This page collects 11 zirconium-doped crystals that contain oxygen together with their maximum gap near the Fermi level and substitution energy, which we calculated with r2SCAN using VASP.

| crystal | crystal structure | defect | max. gap near the Fermi level (eV) | substitution energy (eV) |
|---|---|---|---|---|
| HfSn3O8 | Pmmm | Zr-doped, cell of 24 atoms | 2.5 | −5.28 |
| In2Si2O7 | C2/m | Zr-doped, cell of 44 atoms | 3.6 | −3.39 |
| BaSr2Ti3O9 | P-3m1 | Zr-doped, cell of 30 atoms | 2.4 | −0.56 |
| TiZn2O4 | P4_322 | Zr-doped, cell of 28 atoms | 2.9 | −0.53 |
| MgTaNbO6 | P-42_1m | Zr-doped, cell of 36 atoms | 3.0 | 0.43 |
| ScTaSiGeO8 | I-4m2 | Zr-doped, cell of 48 atoms | 4.3 | 0.50 |
| YNbO4 | C2/c | Zr-doped, cell of 24 atoms | 3.9 | 1.03 |
| LuScTa2O8 | P2 | Zr-doped, cell of 24 atoms | 4.5 | 1.49 |
| Al2O3 | Pbcn | Zr-doped, cell of 40 atoms | 5.1 | 2.17 |
| La2O3 | P-3m1 | Zr-doped, cell of 30 atoms | 4.1 | 2.21 |
| LaYAl2O6 | R32 | Zr-doped, cell of 40 atoms | 4.2 | 3.56 |

Zr-doped Al2O3 shows the largest maximum gap near the Fermi level in this set, 5.1 eV, and Zr-doped BaSr2Ti3O9 the smallest, 2.4 eV. On the whole, the maximum gap near the Fermi level follows the substitution energy: where the substitution energy is higher, the maximum gap near the Fermi level tends to be larger too. One exception to this is Zr-doped TiZn2O4, which has a higher substitution energy than Zr-doped In2Si2O7 (−0.53 eV against −3.39 eV), yet its maximum gap near the Fermi level of 2.9 eV is smaller than the 3.6 eV of Zr-doped In2Si2O7. We consider only neutral defects, with energies taken for atoms exchanged with the pure elements.